## Comparison of crystals of space group Pm that contain selenium by lattice parameter b, maximum zone-centre phonon frequency without LO shift and bulk modulus

We calculated the lattice parameter b, maximum zone-centre phonon frequency without LO shift and bulk modulus for 6 crystals of space group Pm that contain selenium using PBE+D3(BJ) in GPAW, and the results are gathered in the table.

| crystal | b (Å) | max. phonon at Γ, no LO shift (cm⁻¹) | bulk modulus (GPa) |
|---|---|---|---|
| Mo4TeSe7 | 3.301 | 346.6 | 55 |
| MoTeSe | 3.356 | 318.4 | 49 |
| HfPtSe2S2 | 3.654 | 326.8 | 42 |
| ZrHf3Se2S6 | 3.641 | 328.6 | 39 |
| GeSnSe2S2 | 3.630 | 330.6 | 38 |
| Ga2In2TeSe3 | 3.957 | 257.7 | 27 |

Crystals with a larger lattice parameter b tend to have a lower maximum zone-centre phonon frequency without LO shift, though the trend has exceptions. ZrHf3Se2S6 runs against this trend. Its lattice parameter b is larger than that of MoTeSe (3.641 Å against 3.356 Å), yet its maximum zone-centre phonon frequency without LO shift is higher (328.6 cm⁻¹ against 318.4 cm⁻¹). Not every crystal here has been made, and these calculations cannot tell which ones can be. Some exist only on paper.